This section turns to 9 crystals that contain oxygen, whose net spin moments per atom were computed with PW91 as implemented in PySCF and are listed in the table that follows. The crystal structures used in these calculations had previously been relaxed with PBE. Whereas the other quantities were calculated, the mean atomic mass is obtained directly from the formula of each crystal. Whether all of these crystals can be prepared is not something these calculations reveal, and several of them exist so far only on paper.

| crystal | net moment per atom (μB) | mean atomic mass (u) |
|---|---|---|
| Sr2MnPtO6 (P4/mmm) | 0.32 | 52.1 |
| Sr2FePtO6 (P4/mmm) | 0.47 | 52.2 |
| VCrO4 (Cmcm) | 0.50 | 27.8 |
| EuTiO3 (cubic perovskite) | 1.40 | 49.6 |
| LaGdTeO2 (P3m1) | 1.40 | 91.2 |
| LaGdSO2 (P3m1) | 1.40 | 72.0 |
| NdO (rock salt) | 1.79 | 80.1 |
| Eu3GaO (Pm-3m) | 4.40 | 108.3 |
| Eu3FeO (Pm-3m) | 4.41 | 105.5 |

As a rough tendency, rather than a strict rule, the mean atomic mass is higher for those crystals whose net spin moment per atom is larger. The comparison between VCrO4 and Sr2MnPtO6 does not fit this picture. The net spin moment per atom of VCrO4 is 0.50 μB, larger than the 0.32 μB of Sr2MnPtO6, but the mean atomic mass of VCrO4 is lower, at 27.8 u compared with 52.1 u. Another case runs against the trend. Although the net spin moment per atom of EuTiO3 is larger than that of Sr2FePtO6 (1.40 μB versus 0.47 μB), the mean atomic mass of EuTiO3 is lower, at 49.6 u compared with 52.2 u. Within this set, Eu3FeO has the largest net spin moment per atom, at 4.41 μB, whereas Sr2MnPtO6 has the smallest net spin moment per atom, at 0.32 μB. Averaging the net spin moment per atom separately gives 3.40 μB for the 3 crystals that contain europium and 0.98 μB for the rest of the table.